## Results for crystals that contain molybdenum: formation energy and density of states near the Fermi level

For 9 crystals that contain molybdenum I computed the formation energy and density of states near the Fermi level with r2SCAN in GPAW. The table gives the results. Only the mean atomic mass is not a calculated quantity here, since it follows from the formula.

| crystal | structure | formation energy (eV/atom) | DOS within 0.2 eV of the Fermi level (states/eV per atom) | mean atomic mass (u) |
|---|---|---|---|---|
| NbMoN2 | Imm2 | -0.899 | 0.362 | 54.22 |
| TiMoSi2Ge2 | F222 | -0.328 | 0.393 | 57.54 |
| Mo2SiC | Pmn2_1 | -0.105 | 0.551 | 58.00 |
| AlMo | Cmme | -0.016 | 0.615 | 61.47 |
| Ta2ReMoP4 | P3m1 | -0.709 | 0.401 | 95.99 |
| Nb3Ru4Mo | Pmmm | -0.113 | 1.065 | 97.37 |
| TaWMoAs3 | Amm2 | -0.270 | 0.495 | 114.25 |
| TaW2Mo2 | C2/m | -0.073 | 0.414 | 148.11 |
| Pt2WMo | Pm | -0.162 | 0.723 | 167.49 |

The density of states near the Fermi level ranges from 0.362 states/eV per atom for NbMoN2 to 1.065 states/eV per atom for Nb3Ru4Mo. In general, where the formation energy is higher, the density of states near the Fermi level tends to be higher too. One exception is TaW2Mo2: its formation energy is higher than that of Pt2WMo (-0.073 eV/atom against -0.162 eV/atom), yet its density of states near the Fermi level is lower (0.414 states/eV per atom against 0.723 states/eV per atom).